What follows are calculated transverse speed of sound and Young's modulus for 8 crystals that contain silver. I did the calculations in VASP at the BEEF-vdW level.

| crystal | structure | transverse speed of sound (km/s) | Young's modulus (GPa) |
|---|---|---|---|
| InAgS2 | I-42d | 1.75 | 38.27 |
| InTlAg2S4 | I-4 | 1.58 | 35.13 |
| AgHgSCl | Pmma | 0.94 | 13.69 |
| Al2CuAgTe4 | I-4 | 1.93 | 48.92 |
| Mg2AlAgSe4 | I-42m | 2.07 | 44.88 |
| AlAgTe2 | I-42d | 1.74 | 40.29 |
| TlAgS2 | I-42d | 1.44 | 32.40 |
| Al4Co2AgRu | I4/mmm | 3.55 | 218.25 |

The Young's modulus ranges from 13.69 GPa for AgHgSCl up to 218.25 GPa for Al4Co2AgRu. I see a general trend: a higher Young's modulus usually comes with a higher transverse speed of sound. One case that goes against this is Al2CuAgTe4 and Mg2AlAgSe4: Al2CuAgTe4 has the higher Young's modulus of the two (48.92 GPa against 44.88 GPa), yet its transverse speed of sound of 1.93 km/s is lower than the 2.07 km/s of Mg2AlAgSe4. If I take only the 4 crystals that contain sulfur, the Young's modulus averages 29.87 GPa. The others average 88.09 GPa.

These results don't show which of the crystals can be made. Some of them exist only on paper.